### Calculated work function and density of states near the Fermi level of films that contain carbon

This table collects calculated work function and density of states near the Fermi level for 7 films that contain carbon. The calculations were carried out in SIESTA 5.4.2 with LDA. The crystal structures had already been relaxed with PBE before these calculations were done.

| crystal | crystal structure | film | work function (eV) | DOS within 0.2 eV of the Fermi level (states/eV per atom) |
|---|---|---|---|---|
| Hf4CN(010) | Cmmm | 3.8 Å | 3.385 | 0.9 |
| Ta2Nb4C3(10-10) | – | 8 Å, Ta at the surface | 3.505 | 0.9 |
| Ta4W2C3(10-10) | – | 8 Å, W at the surface | 3.788 | 0.7 |
| TiVC2(10-10) | R-3m | 5.2 Å | 4.113 | 0.6 |
| Si3Ge2C(100) | Imm2 | 5.5 Å | 5.046 | 0.4 |
| Ta3CN2(010) | Amm2 | 18.5 Å | 4.547 | 0.4 |
| Si2Ge5C3(11-20) | R3m | 5.2 Å | 4.785 | 0.3 |

The data suggest that the work function tends to decrease as the density of states near the Fermi level increases, even if not every crystal follows this. Si3Ge2C(100) and Si2Ge5C3(11-20) are a case where the tendency fails, since Si3Ge2C(100) has the higher density of states near the Fermi level (0.4 states/eV per atom compared with 0.3 states/eV per atom) but a work function that is larger (5.046 eV compared with 4.785 eV).